### Calculated band gap on the k-point mesh, maximum atomic spin moment and formation energy of crystals of four elements

The table lists the band gap on the k-point mesh, maximum atomic spin moment and formation energy of 13 crystals of four elements, calculated with PBE+U in VASP 6.6.1. Gaps under 0.1 eV are given as zero. Unlike the other columns, the mean atomic mass is determined by the composition alone and does not come from the calculations.

| crystal | gap on the k-point mesh (eV) | mean atomic mass (u) | max. spin moment of an atom (μB) | formation energy (eV/atom) |
|---|---|---|---|---|
| Cs3RbCo2O5 (C2/c) | 1.8 | 62.01 | 2.9 | −1.503 |
| V3Ag2SnO8 (Cc) | 1.1 | 43.95 | 1.9 | −1.848 |
| Rb2Zn2Fe4O7 (P4_2/mnm) | 1.2 | 42.47 | 3.7 | −1.528 |
| Ba2VOF6 (Cc) | 2.1 | 45.56 | 1.0 | −3.717 |
| Gd4Se3NCl3 (P6_3mc) | 2.7 | 89.66 | 6.9 | −2.309 |
| Zn3FeGe2O8 (P2_1/c) | 1.3 | 37.52 | 3.8 | −1.869 |
| Lu3VAl5O14 (P321) | 1.6 | 40.64 | 1.0 | −3.495 |
| K2Co3PdO6 (C2/m) | 1.2 | 38.12 | 2.6 | −1.306 |
| La3V5SiO14 (P1) | 1.7 | 40.15 | 1.9 | −3.063 |
| RbNa7Co2O6 (C2/m) | 1.3 | 28.77 | 2.6 | −1.485 |
| CrAgAuO3 (C2/c) | 0.0 | 67.47 | 2.9 | −1.149 |
| Na2LiCrO3 (P4_2/mnm) | 1.6 | 21.84 | 2.9 | −1.827 |
| K6CoGe2O8 (P-1) | 1.9 | 33.34 | 2.7 | −1.950 |

Crystals with a higher formation energy tend to have a smaller band gap on the k-point mesh. An exception to this tendency is Cs3RbCo2O5: its formation energy is higher than that of Zn3FeGe2O8 (−1.503 eV/atom against −1.869 eV/atom), yet its band gap on the k-point mesh is larger (1.8 eV against 1.3 eV). Averaged over the 4 crystals that contain vanadium, the formation energy is −3.031 eV/atom. For the other crystals the average is −1.658 eV/atom. The formation energy ranges from −3.717 eV/atom for Ba2VOF6 to −1.149 eV/atom for CrAgAuO3.